### Band gaps of crystals of space group P2_1 that contain oxygen

Listed below are the band gaps of 8 crystals of space group P2_1 that contain oxygen, as calculated with PBE in CP2K. Before these calculations, all structures were relaxed with PBEsol. The column with the mean atomic mass needs no calculation, since the formula alone determines it. The band gaps here come from PBE, which usually gives values below the measured ones.

| crystal | band gap (eV) | mean atomic mass (u) |
|---|---|---|
| HfSiO4 | 4.9 | 45.1 |
| HfSi2GeO8 | 4.8 | 36.3 |
| Cd3S3O10 | 3.6 | 37.1 |
| LaNbO4 | 3.3 | 49.3 |
| Cd3Se3O10 | 3.2 | 45.9 |
| ScTaO4 | 3.2 | 48.3 |
| LuNbO4 | 2.6 | 55.3 |
| Cd3Te3O10 | 2.2 | 55.0 |

HfSiO4 has the largest band gap of all entries (4.9 eV), while Cd3Te3O10 has the smallest (2.2 eV). Crystals with a higher mean atomic mass mostly have a smaller band gap. This does not hold for LaNbO4 and Cd3Se3O10. The mean atomic mass of LaNbO4 is higher (49.3 u against 45.9 u), but its band gap of 3.3 eV is larger than the 3.2 eV of Cd3Se3O10.